Crystals of 5 elements: density and volume per atom

The values in this table are calculated density and volume per atom for 10 crystals of 5 elements, obtained with SevenNet-0 as implemented in SevenNet 0.13.0. The mean atomic mass is not a calculated result but follows from the formula.

```
crystal                 density (g/cm³)  mean atomic mass (u)  volume per atom (Å³)
Ba4ScTa2SbO12 (P4/mmm)            7.029                    63                15.001
Al3GaTe2Se2S2 (P1)                3.662                    63                28.476
Ba3SrMg2P3Cl3 (Cm)                3.253                    62                31.793
KEuHfNbO6 (F-43m)                 6.737                    56                13.765
BaCaZrHfO6 (Pm)                   6.182                    54                14.588
MgHfZnSnO6 (R3)                   6.832                    48                11.737
Al2GaBAs3N (Amm2)                 4.413                    47                17.556
BaSrZrTiO6 (Pmm2)                 5.409                    46                14.122
SrCaZrSnO6 (F-43m)                5.100                    43                14.118
Be2SiGeAs2P2 (P1)                 3.727                    41                18.407
```

The largest volume per atom in the table belongs to Ba3SrMg2P3Cl3, at 31.793 Å³, and the smallest to MgHfZnSnO6, at 11.737 Å³. Crystals with a higher density mostly have a smaller volume per atom.

Compare Ba4ScTa2SbO12 and SrCaZrSnO6: the density is 7.029 g/cm³ for Ba4ScTa2SbO12 and 5.100 g/cm³ for SrCaZrSnO6, while the volume per atom is 15.001 Å³ and 14.118 Å³. So the crystal with the higher density here has the larger volume per atom. Density is mean atomic mass divided by volume per atom. For Ba4ScTa2SbO12 the volume per atom is larger than for SrCaZrSnO6, but the mean atomic mass is higher, 63 u against 43 u. This makes Ba4ScTa2SbO12 the denser of the two.